We calculated the minimum direct gaps of 10 crystals that contain copper with r2SCAN, using VASP. The results are given in the table. All structures were first relaxed with PBEsol. The column for mean atomic mass is derived from the formula alone.

<table>
<tr><th>crystal</th><th>structure</th><th>mean atomic mass (u)</th><th>minimum direct gap (eV)</th></tr>
<tr><td>AlGaCu2O4</td><td>P-3m1</td><td>36</td><td>2.620</td></tr>
<tr><td>Cu2SeC2SN2</td><td>Pm</td><td>36</td><td>2.300</td></tr>
<tr><td>NaCu3O2</td><td>R-3m</td><td>41</td><td>1.516</td></tr>
<tr><td>LaCuC2O6</td><td>R-3</td><td>32</td><td>1.352</td></tr>
<tr><td>ScCuF4</td><td>R-3m</td><td>31</td><td>1.157</td></tr>
<tr><td>Cu3AgO2</td><td>R-3m</td><td>55</td><td>0.992</td></tr>
<tr><td>NaCu7O4</td><td>P2/m</td><td>44</td><td>0.971</td></tr>
<tr><td>Cu8SO3</td><td>P-42m</td><td>49</td><td>0.955</td></tr>
<tr><td>MgCu2SnS4</td><td>I-4</td><td>50</td><td>0.648</td></tr>
<tr><td>NaCuSe</td><td>P4/nmm</td><td>55</td><td>0.615</td></tr>
</table>

There is a tendency for the minimum direct gap to decrease as the mean atomic mass increases. An exception is AlGaCu2O4. Its mean atomic mass is higher than that of ScCuF4 (36 u against 31 u), but its minimum direct gap is larger: 2.620 eV against 1.157 eV. A second deviation occurs for Cu3AgO2 and Cu8SO3. Although the mean atomic mass of Cu3AgO2 is higher (55 u against 49 u), its minimum direct gap is larger (0.992 eV against 0.955 eV).